## Point defects in crystals that contain sulfur: distance to the site's neighbours and change in volume per atom

This table covers 10 point defects in crystals that contain sulfur. For each of them it gives the distance to the site's neighbours and change in volume per atom. The values come from MACE-MPA-0 calculations run in MACE.

| crystal | crystal structure | defect | mean distance to neighbours (Å) | change in volume (%) |
|---|---|---|---|---|
| Pb4Se3S | P4/mmm | 6.25% Au | 3.03 | 0.039 |
| Na4Ag4Te2SeS | I4mm | Mn-doped, cell of 24 atoms | 3.03 | 1.190 |
| ZrS | Pmmn | 25% Hf, +1% biaxial strain in the (100) plane | 2.69 | -0.705 |
| Ba3SeS2 | P-6m2 | 8.33% La | 3.06 | -1.942 |
| ZnS | P6_3mc | 5.56% P | 2.30 | 0.302 |
| Zn3TeSeS | P3m1 | Br-doped, cell of 36 atoms | 2.76 | 1.466 |
| GeS2 | Fdd2 | B-doped, cell of 36 atoms | 1.94 | -1.218 |
| ZnHgS2 | P3m1 | Cd-doped, cell of 36 atoms | 2.54 | -0.125 |
| Cu2SiS3 | Cc | 12.5% V | 2.28 | 0.723 |
| MgCdS2 | P3m1 | Cu-doped, cell of 36 atoms | 2.34 | -1.528 |

Br-doped Zn3TeSeS has the largest change in volume per atom of the table, 1.466 %. Ba3SeS2 with 8.33% La has the smallest, -1.942 %. A crystal's change in volume per atom gives no clear hint of its distance to the site's neighbours in this set. Taken together, the 3 crystals that contain zinc average 0.548 % in change in volume per atom. The remaining crystals average -0.492 %.